# Calculated density of states near the Fermi level and work function for films with (100) faces

The table below lists the density of states near the Fermi level and work function of 7 films with (100) faces, calculated with RPBE in PySCF. Geometries were taken from a previous relaxation with PBE.

| crystal | crystal structure | film | DOS within 0.2 eV of the Fermi level (states/eV per atom) | work function (eV) |
|---|---|---|---|---|
| PtSi(100) | Pnma | 5.7 Å | 0.64 | 5.08 |
| WSiGe(100) | I4mm | 8.2 Å | 0.55 | 4.71 |
| Au3Bi(100) | Pmmn | 7.0 Å | 0.44 | 4.40 |
| TaAl3(100) | I4/mmm | 7.7 Å | 0.51 | 4.29 |
| Ag3Sn(100) | Pmmn | 9.8 Å | 0.27 | 4.26 |
| PdBi2(100) | I4/mmm | 6.7 Å | 0.52 | 4.20 |
| LaIrSi3(100) | I4mm | 6.4 Å | 0.37 | 3.98 |

The smallest work function is obtained for LaIrSi3(100) (3.98 eV) and the largest work function for PtSi(100) (5.08 eV). Where a crystal has a larger work function than another, its density of states near the Fermi level is in most cases higher as well. Exceptions exist, such as Au3Bi(100) compared with PdBi2(100). The work function of Au3Bi(100) (4.40 eV) is larger than that of PdBi2(100) (4.20 eV), but its density of states near the Fermi level (0.44 states/eV per atom) is lower than 0.52 states/eV per atom. The density of states near the Fermi level of TaAl3(100) (0.51 states/eV per atom) and that of Ag3Sn(100) (0.27 states/eV per atom) differ clearly, even though their work function is almost the same (4.29 eV and 4.26 eV).